### Calculated lattice parameter a and Poisson's ratio of crystals of space group I-42m that contain sulfur

This table summarizes lattice parameter a and Poisson's ratio of 6 crystals of space group I-42m that contain sulfur, as computed at the PET-OMat-S+D3(BJ) level with UPET.

<table>
<tr><th>crystal</th><th>a (Å)</th><th>Poisson's ratio</th></tr>
<tr><td>ScCd2CuS4</td><td>5.632</td><td>0.41</td></tr>
<tr><td>Cd4TeSeS2</td><td>6.100</td><td>0.38</td></tr>
<tr><td>LiGa2AgS4</td><td>5.250</td><td>0.33</td></tr>
<tr><td>Li2CdSnS4</td><td>5.629</td><td>0.33</td></tr>
<tr><td>Ge3SnS8</td><td>5.031</td><td>0.29</td></tr>
<tr><td>GeSn3S8</td><td>5.228</td><td>0.28</td></tr>
</table>

The highest Poisson's ratio in the table belongs to ScCd2CuS4 (0.41), the lowest to GeSn3S8 (0.28). A larger lattice parameter a mostly goes with a higher Poisson's ratio, though not in every case. An exception is Cd4TeSeS2, whose lattice parameter a of 6.100 Å exceeds that of ScCd2CuS4 (5.632 Å), yet whose Poisson's ratio (0.38) is lower than that of ScCd2CuS4 (0.41). Among the 3 crystals that contain cadmium, the mean Poisson's ratio is 0.37. For all others it is 0.30.